15 crystals of space group Amm2 were calculated with PET-OMat-S in UPET 0.3.1. The table gives their shear modulus, mean nearest-neighbour distance and bulk modulus. These results say nothing about whether each crystal can be made. Some exist only on paper so far.

| crystal | shear modulus (GPa) | mean nearest-neighbour distance (Å) | bulk modulus (GPa) |
|---|---|---|---|
| MnFe3Co4B4 | 126.24 | 2.13 | 208 |
| TaCo4Ni2Mo | 109.84 | 2.49 | 228 |
| Fe3Ni5Pt8 | 103.91 | 2.62 | 195 |
| TiNbAl3NiRu4 | 94.16 | 2.58 | 195 |
| Fe6CoPt | 76.06 | 2.49 | 168 |
| Y2Re4SiGeC2 | 71.43 | 2.22 | 198 |
| Mn2Fe2Ni3Pt | 63.14 | 2.53 | 138 |
| TiAl4Mo | 58.56 | 2.68 | 118 |
| Ti3Ga2Pd3B | 56.43 | 2.46 | 133 |
| La2Ni5Cu5 | 48.66 | 2.55 | 116 |
| TiAl3CoNiRh2 | 48.18 | 2.56 | 170 |
| Al3BSbAs2P | 46.90 | 2.27 | 74 |
| AuPd5Sn2 | 31.15 | 2.82 | 138 |
| Cu5AuSn2 | 27.40 | 2.66 | 101 |
| La2AuPt3Sn4 | 15.88 | 2.84 | 93 |

Of all entries, MnFe3Co4B4 reaches the highest shear modulus (126.24 GPa), while La2AuPt3Sn4 has the lowest (15.88 GPa). Where the shear modulus is higher, the bulk modulus is usually higher too. Compare TiAl4Mo with TiAl3CoNiRh2: shear modulus 58.56 GPa and 48.18 GPa, bulk modulus 118 GPa and 170 GPa. Here the higher shear modulus comes with the lower bulk modulus.